For this table I ran VASP with PBE+rVV10L on 8 crystals of space group P4/mmm and took their net spin moment per atom and density of states near the Fermi level from the output. The crystal structures I started from were relaxed with PBEsol. The column with the mean atomic mass is taken from the formula, not from the calculations.

| crystal | mean atomic mass (u) | net moment per atom (μB) | DOS within 0.2 eV of the Fermi level (states/eV per atom) |
|---|---|---|---|
| HfTi2PbO6 | 57.74 | 0.083 | 0.7 |
| Mn3Zn4Fe | 60.27 | 1.312 | 0.6 |
| La2ScRuO6 | 51.98 | 0.091 | 0.3 |
| Ta2CoRu | 130.48 | 0.374 | 1.0 |
| Sr2TiRuO6 | 42.02 | 0.065 | 0.3 |
| Sr2ZrRuO6 | 46.35 | 0.193 | 0.3 |
| MnCo6Pt | 75.45 | 1.268 | 1.6 |
| ZrTi2PbO6 | 49.02 | 0.139 | 0.5 |

Mn3Zn4Fe comes out on top in net spin moment per atom at 1.312 μB, while Sr2TiRuO6 sits at the bottom with 0.065 μB. There is a loose tendency for crystals with a higher mean atomic mass to have a larger net spin moment per atom too. I'd point out HfTi2PbO6 and Sr2ZrRuO6 as a counterexample. HfTi2PbO6 has a mean atomic mass of 57.74 u and Sr2ZrRuO6 one of 46.35 u, while their net spin moments per atom are 0.083 μB and 0.193 μB, so the net spin moment per atom of HfTi2PbO6 is smaller.